## Volume per atom, density of states near the Fermi level and density in a set of crystals of space group P3m1

For 17 crystals of space group P3m1 the calculated volume per atom, density of states near the Fermi level and density are given below. The calculations used r2SCAN+rVV10 and were run in VASP. The mean atomic masses were worked out from the formulas alone.

| crystal | volume per atom (Å³) | mean atomic mass (u) | DOS within 0.2 eV of the Fermi level (states/eV per atom) | density (g/cm³) |
|---|---|---|---|---|
| ZrTa3Al2C2 | 14.87 | 89.01 | 0.320 | 9.94 |
| NbWSeS3 | 19.49 | 75.32 | 0.442 | 6.42 |
| CdGeSe | 22.53 | 88.00 | 0.317 | 6.49 |
| Hf2TiC2N | 11.41 | 73.81 | 0.195 | 10.74 |
| GeTeSe | 24.10 | 93.07 | 0.497 | 6.41 |
| HfTiTe2Se2 | 26.61 | 106.58 | 0.266 | 6.65 |
| TaWSe2S2 | 20.10 | 97.81 | 0.404 | 8.08 |
| Hf2NbC2N | 11.74 | 81.32 | 0.244 | 11.50 |
| TaWSe3S | 20.79 | 105.63 | 0.404 | 8.44 |
| NbWSe2S2 | 20.15 | 83.13 | 0.448 | 6.85 |
| TaMoTeS3 | 20.47 | 83.45 | 0.438 | 6.77 |
| WSnS4 | 20.65 | 71.80 | 0.217 | 5.77 |
| TaMo2Te4Se2 | 25.26 | 115.69 | 0.428 | 7.61 |
| ReSnTe3S | 24.99 | 119.96 | 0.615 | 7.97 |
| TaCrSe2S2 | 19.28 | 75.83 | 0.475 | 6.53 |
| HgSiBiN | 22.81 | 112.92 | 0.138 | 8.22 |
| ZrHf3Al2C2 | 16.62 | 88.09 | 0.292 | 8.80 |

Of all entries, HfTiTe2Se2 shows the largest volume per atom (26.61 Å³) and Hf2TiC2N the smallest (11.41 Å³). Broadly, a higher mean atomic mass comes with a larger volume per atom in this table, although the pattern is not strict. For ZrTa3Al2C2 and WSnS4 the order is different: ZrTa3Al2C2 has the higher mean atomic mass (89.01 u versus 71.80 u), while its volume per atom (14.87 Å³) is smaller than that of WSnS4 (20.65 Å³). The same kind of departure appears for TaWSe2S2 and CdGeSe. Here TaWSe2S2 reaches a higher mean atomic mass, 97.81 u as opposed to 88.00 u, and still its volume per atom is smaller, at 20.10 Å³ compared with 22.53 Å³ for CdGeSe. A pair close in mean atomic mass but not in volume per atom is ZrTa3Al2C2 and CdGeSe: mean atomic mass 89.01 u and 88.00 u, volume per atom 14.87 Å³ and 22.53 Å³.